Calculated values of lattice thermal conductivity at 300 K and volume per atom for 18 crystals of space group I-4m2 follow. Method: PBEsol. Program: VASP. The mean atomic mass is taken from the formula, not from any calculation.

| crystal | lattice thermal conductivity at 300 K (W/(m K)) | volume per atom (Å³) | mean atomic mass (u) |
|---|---|---|---|
| AlIn2N3 | 70 | 13.633 | 50 |
| AlB2Sb3 | 43 | 21.392 | 69 |
| Al2BAs3 | 39 | 19.640 | 48 |
| Al2GaAs3 | 36 | 22.865 | 58 |
| AlIn2P3 | 30 | 23.594 | 58 |
| Al2InP3 | 28 | 21.976 | 44 |
| Al3SbP2 | 25 | 23.119 | 44 |
| AlIn2As3 | 15 | 26.315 | 80 |
| Ga5In3Sb8 | 11 | 30.840 | 104 |
| MgZn2Te3 | 11 | 29.695 | 90 |
| Al2InSb2As | 10 | 28.642 | 81 |
| AlIn2Sb3 | 10 | 32.755 | 104 |
| Mg2CdS3 | 10 | 23.251 | 43 |
| MgCd2Se3 | 5 | 27.515 | 81 |
| In3BiP2 | 5 | 29.091 | 103 |
| Cd3TeS2 | 4 | 27.692 | 88 |
| MgCd2Te3 | 4 | 33.954 | 105 |
| Cd3TeSe2 | 4 | 30.155 | 104 |

As a rule, the lattice thermal conductivity at 300 K is lower where the volume per atom is larger. Against this, Ga5In3Sb8 has a larger volume per atom than MgCd2Se3 (30.840 Å³ against 27.515 Å³) but a higher lattice thermal conductivity at 300 K (11 W/(m K) against 5 W/(m K)). AlIn2Sb3 is also an exception: its volume per atom is larger than that of Cd3TeS2 (32.755 Å³ against 27.692 Å³), yet its lattice thermal conductivity at 300 K, 10 W/(m K), is higher than the 4 W/(m K) of Cd3TeS2. Of the crystals, 10 contain aluminium. Their mean lattice thermal conductivity at 300 K is 31 W/(m K), against 7 W/(m K) for the rest.